This table lists the net spin moment per atom and band gap of 11 crystals of four elements, calculated with HSE03 in VASP. For the structures, we relied on a prior relaxation with PBE. Unlike the other columns, the mean atomic mass is simply worked out from each formula.

| crystal | structure | net moment per atom (μB) | mean atomic mass (u) | band gap (eV) |
|---|---|---|---|---|
| La2RuBiO6 | R3 | 0.1 | 68.39 | 0.000 |
| HfFe2PbO6 | R3 | 0.0 | 59.34 | 2.495 |
| Fe2SnPbO6 | R3 | 0.0 | 53.36 | 2.026 |
| ZrFe2PbO6 | R3 | 0.0 | 50.61 | 2.522 |
| YCr2BiO6 | R3 | 0.6 | 49.79 | 2.653 |
| Co2WMoO8 | P2 | 0.5 | 43.80 | 2.253 |
| MnZnSO | P3m1 | 1.2 | 42.09 | 1.499 |
| Sr2ScRuO6 | R-3 | 0.3 | 41.73 | 1.701 |
| GaFeAs2O6 | R3m | 0.5 | 37.14 | 2.623 |
| Ca2ScRuO6 | R-3 | 0.3 | 32.22 | 1.794 |
| LiScFe2O4 | P4/mmm | 0.9 | 28.45 | 0.000 |

For this set, the net spin moment per atom and the band gap look largely unrelated. The mean band gap is 1.165 eV across the 3 crystals that contain ruthenium, compared with 2.009 eV across the others.